## A table of effective electron mass and minimum direct gap for crystals that contain selenium

The effective electron mass and minimum direct gap were calculated for 14 crystals that contain selenium. The method is LDA. The program is GPAW 26.7.0 with local orbitals. Keep in mind where the structures come from. They were relaxed earlier with rev-vdW-DF2. A note on the mass column. No calculation is needed for it. It comes from the chemical formula alone.

| crystal | mean atomic mass (u) | electron mass (mₑ) | minimum direct gap (eV) |
|---|---|---|---|
| Sn4TeSe2S (Pm) | 99.1 | 0.24 | 0.698 |
| Sc2Ge2Se5 (P-3m1) | 70.0 | 0.23 | 0.759 |
| Ge3SnSe4 (Pm) | 81.6 | 0.21 | 0.750 |
| Ge2SeS (Pmc2_1) | 64.1 | 0.22 | 1.028 |
| SeBr (Aea2) | 79.4 | 0.67 | 1.211 |
| W4Se7S (P3m1) | 110.0 | 0.54 | 1.041 |
| Pb4Te2SeS (Pm) | 149.4 | 0.15 | 0.418 |
| Ge8Se7S (Pm) | 72.9 | 0.23 | 0.858 |
| Ge2Sn2TeSeS2 (Pm) | 81.7 | 0.45 | 0.538 |
| MoTeSe (P6_3mc) | 100.8 | 0.53 | 1.205 |
| Ge4Se3S (Pm) | 69.9 | 0.23 | 0.941 |
| Sn4TeSe3 (Pm) | 104.9 | 0.20 | 0.667 |
| Ge4TeSe3 (Cmc2_1) | 81.9 | 0.20 | 0.643 |
| PbSe (Cmcm) | 143.1 | 0.11 | 0.662 |

- Now compare effective electron mass and minimum direct gap. Crystals with a larger effective electron mass mostly have a larger minimum direct gap as well. This is a tendency, not a strict rule.
- Here is a case that breaks the rule. Ge2Sn2TeSeS2 has an effective electron mass of 0.45 mₑ, Ge3SnSe4 one of 0.21 mₑ. So the effective electron mass is larger for Ge2Sn2TeSeS2. Its minimum direct gap is 0.538 eV, though, and that is smaller than 0.750 eV for Ge3SnSe4.
- A further case is Sn4TeSe2S versus Ge2SeS. Sn4TeSe2S has the larger effective electron mass, 0.24 mₑ compared with 0.22 mₑ. Even so, its minimum direct gap is smaller. It comes to 0.698 eV, while Ge2SeS has 1.028 eV.
- In this set, SeBr has the largest effective electron mass: 0.67 mₑ. PbSe lies at the other end, with 0.11 mₑ.